## Density and volume per atom of crystals that contain arsenic

Here you will find calculated values of the density and volume per atom for 9 crystals that contain arsenic. The calculations were done with PET-OMAD-S+D3(BJ) in UPET 0.3.1. The column with the mean atomic mass is derived from the formula of each crystal rather than calculated.

| crystal | structure | density (g/cm³) | volume per atom (Å³) | mean atomic mass (u) |
|---|---|---|---|---|
| Al5As2P3 | Imm2 | 3.0 | 20.83 | 37.8 |
| Al2GaAs3 | I-4m2 | 4.3 | 22.18 | 58.1 |
| Al5InAs6 | P3m1 | 4.2 | 23.04 | 58.3 |
| Al2InAs3 | I-4m2 | 4.6 | 23.82 | 65.6 |
| AlInAs2 | P-4m2 | 4.9 | 24.65 | 72.9 |
| TiRhAs | half-Heusler | 7.8 | 16.00 | 75.2 |
| AlIn2As3 | C222 | 5.2 | 25.51 | 80.2 |
| RbKY2Cd2As4 | Cm | 5.5 | 25.16 | 82.7 |
| NbAs | I4_1md | 8.4 | 16.57 | 83.9 |

NbAs has the highest density in this set, 8.4 g/cm³, while Al5As2P3 has the lowest, 3.0 g/cm³. Looking at the density and the mean atomic mass side by side, the two tend to rise together. Al2GaAs3 and Al5InAs6 go against this tendency. The density of Al2GaAs3 (4.3 g/cm³) is higher than that of Al5InAs6 (4.2 g/cm³), yet its mean atomic mass (58.1 u) is lower than the mean atomic mass of Al5InAs6 (58.3 u). The lower density of Al5InAs6 comes from the space its atoms take up. The volume per atom is 23.04 Å³, against 22.18 Å³ for Al2GaAs3, which more than offsets the heavier atoms. Among the crystals, 6 contain aluminium. Their mean density is 4.4 g/cm³, compared with 7.2 g/cm³ for the others.